**Crystals that contain titanium and their calculated maximum zone-centre phonon frequency without LO shift and shear modulus**

The table below lists the maximum zone-centre phonon frequency without LO shift and shear modulus of 16 crystals that contain titanium, calculated with SevenNet-l3i5 in SevenNet 0.13.0.

\begin{tabular}{lrrr}
\hline
crystal & structure & max. phonon at Γ, no LO shift (cm⁻¹) & shear modulus (GPa) \\
\hline
BaSrZrTiO6 & Pmm2 & 749.9 & 71.72 \\
TiTaNbC3 & Pm & 681.4 & 179.88 \\
HfTiC2 & P3m1 & 668.2 & 65.94 \\
TiAl2W3C2 & P3m1 & 633.8 & 63.33 \\
TiTa3Al2C2 & P3m1 & 630.2 & 72.15 \\
Ti6P5C & P2/m & 594.0 & 54.04 \\
TiMoN & I4\_1md & 572.2 & 89.38 \\
HfTi2N3 & P-3m1 & 542.5 & 130.98 \\
Ti2NbAs2C & P3m1 & 540.3 & 55.83 \\
Ti2PBr & P-6m2 & 464.6 & 77.66 \\
Ti2Al8NiCu & P4/mmm & 423.0 & 43.57 \\
TiAl4W & Amm2 & 360.9 & 46.06 \\
TiTaW & Imma & 298.8 & 54.08 \\
Ti3Co5 & Im-3m & 228.4 & 39.00 \\
Zr4Ti4Ag3Hg & I4mm & 219.9 & 29.94 \\
TiTaMo6 & P4/mmm & 215.7 & 40.65 \\
\hline
\end{tabular}

The maximum zone-centre phonon frequency without LO shift ranges from 215.7 cm⁻¹ for TiTaMo6 to 749.9 cm⁻¹ for BaSrZrTiO6. There is a general tendency for the shear modulus to be higher in crystals whose maximum zone-centre phonon frequency without LO shift is higher, with some departures. Compare HfTiC2 with HfTi2N3. The maximum zone-centre phonon frequency without LO shift is 668.2 cm⁻¹ for HfTiC2 and 542.5 cm⁻¹ for HfTi2N3, so it is higher for HfTiC2, yet the shear modulus of HfTiC2, 65.94 GPa, is lower than the 130.98 GPa of HfTi2N3.